Computed formation energy, longitudinal speed of sound and Debye temperature for crystals that contain oxygen

Here are 9 crystals that contain oxygen, each with its formation energy, longitudinal speed of sound and Debye temperature. The numbers come from calculations with PBE, run in VASP.

```
crystal,structure,formation energy (eV/atom),longitudinal speed of sound (km/s),elastic Debye temperature (K)
Mg4ZnO5,I4/m,-2.45,8.43,777.5
ScInSiGeO7,P1,-2.39,6.90,502.6
LaTaSi2O8,I-4m2,-2.85,6.82,499.9
BaSrHf2O6,P4/mmm,-3.38,6.15,485.9
ScGaIn2O6,P-6m2,-2.10,6.49,475.9
CaSnO3,R-3,-2.27,6.26,461.7
NaLiCu2O4,P-1,-1.03,5.25,427.2
Zn4S3O,P-43m,-0.89,5.39,357.5
Cd4SiSnO8,F-43m,-1.45,5.28,332.4
```

In most cases, the crystals with the higher Debye temperature show the lower formation energy. Mg4ZnO5 and BaSrHf2O6 go against this tendency. Mg4ZnO5 has the higher Debye temperature, 777.5 K against 485.9 K. Yet its formation energy is higher, −2.45 eV/atom against −3.38 eV/atom.